### The mean nearest-neighbour distance, minimum optical phonon frequency and Fermi velocity of crystals of space group R-3m

The calculations cover 8 crystals of space group R-3m. They were run with PBEsol in the unnamed plane-wave code. The table collects the resulting mean nearest-neighbour distance, minimum optical phonon frequency and Fermi velocity.

```
crystal  mean nearest-neighbour distance (Å)  min. optical phonon at Γ (cm⁻¹)  mean Fermi velocity (×10⁵ m/s)
InAuTe2                                2.916                             51.5                            7.93
HgAsSe2                                2.772                             72.5                            7.63
ZrTaGe2                                2.629                            128.8                            4.51
CaSi2                                  2.622                            170.1                            4.10
Nb2C                                   2.167                            186.9                            3.73
Zr2C                                   2.280                            188.4                            3.95
NaTiO2                                 2.124                            192.1                            3.28
Ti2SiC                                 2.248                            201.0                            4.08
```

The highest minimum optical phonon frequency in the table is that of Ti2SiC. The lowest is that of InAuTe2. The minimum optical phonon frequency and the mean nearest-neighbour distance tend to move in opposite directions. A higher minimum optical phonon frequency mostly comes with a smaller mean nearest-neighbour distance. An exception appears with Zr2C and Nb2C. Of the two, Zr2C has the higher minimum optical phonon frequency: 188.4 cm⁻¹ versus 186.9 cm⁻¹. Its mean nearest-neighbour distance, however, is larger: 2.280 Å versus 2.167 Å. Consider the 3 crystals that contain carbon. Their minimum optical phonon frequency averages 192.1 cm⁻¹. For all other crystals, the average is 123.0 cm⁻¹.